Results for crystals that contain caesium: volume per atom, shear modulus and longitudinal speed of sound

For 9 crystals that contain caesium, the volume per atom, shear modulus and longitudinal speed of sound were calculated with WC using SIESTA, and the results are collected in the table below. The mean atomic mass is determined by the formula and does not depend on the calculations.

| crystal | structure | mean atomic mass (u) | volume per atom (Å³) | shear modulus (GPa) | longitudinal speed of sound (km/s) |
|---|---|---|---|---|---|
| CsBr | rock salt | 106 | 46.26 | 6.59 | 2.4 |
| CsLi3S2 | P-3m1 | 36 | 31.29 | 4.31 | 2.7 |
| Cs2AgAsBr6 | Fm-3m | 93 | 31.96 | 12.56 | 3.1 |
| Cs2InAgBr6 | Fm-3m | 97 | 32.89 | 11.56 | 3.0 |
| Cs2BrCl | Heusler | 95 | 35.55 | 12.16 | 2.9 |
| Cs2IBr | Heusler | 118 | 41.73 | 7.43 | 2.3 |
| CsH | rock salt | 67 | 30.71 | 8.29 | 2.4 |
| Cs2AgBiBr6 | Fm-3m | 106 | 35.43 | 10.00 | 2.9 |
| CsBr | CsCl type | 106 | 37.62 | 10.64 | 2.6 |

Of the crystals in the table, Cs2AgAsBr6 has the highest shear modulus (12.56 GPa) and CsLi3S2 the lowest shear modulus (4.31 GPa). The shear modulus and the longitudinal speed of sound broadly move together. A crystal with a higher shear modulus will usually have a higher longitudinal speed of sound, though not always.

The trend does not hold everywhere. Compare CsH and CsLi3S2, with a shear modulus of 8.29 GPa and 4.31 GPa respectively. Although CsH has the higher shear modulus, its longitudinal speed of sound of 2.4 km/s is lower than the 2.7 km/s found for CsLi3S2. Averaged over the 3 crystals that contain silver, the shear modulus is 11.37 GPa. The remaining crystals average 8.24 GPa.

These results do not show whether each crystal can be made, and a number of them are purely hypothetical.